**Crystals of space group P1 that contain sulfur, band gaps**

For 8 crystals of space group P1 that contain sulfur, we calculated the band gaps with LDA, using Quantum ESPRESSO 7.5. The results are collected in the following table. The crystal structures had been relaxed with r2SCAN before these calculations. The mean atomic mass is taken from the formula of each crystal rather than from the calculations.

| crystal | band gap (eV) | mean atomic mass (u) |
|---|---|---|
| Li4SiGeS6 | 2.5 | 26.74 |
| Na4Mg2SeS3 | 2.4 | 31.57 |
| Cu4SiGeS6 | 0.4 | 45.60 |
| Ag4SiGeS6 | 0.7 | 60.38 |
| MgAg2HgAs2S6 | 1.3 | 65.24 |
| WMoS3O | 0.0 | 65.33 |
| ZnCd2HgS4 | 0.5 | 77.38 |
| Cd4TeSe2S | 0.3 | 95.91 |

The band gap and the mean atomic mass tend to move in opposite directions: where the band gap is larger, the mean atomic mass is usually lower. This does not hold for MgAg2HgAs2S6 and Cu4SiGeS6. The band gap of MgAg2HgAs2S6 is larger (1.3 eV against 0.4 eV), but its mean atomic mass of 65.24 u is higher than the 45.60 u of Cu4SiGeS6. The band gap is largest for Li4SiGeS6 (2.5 eV) and smallest for WMoS3O (0.0 eV).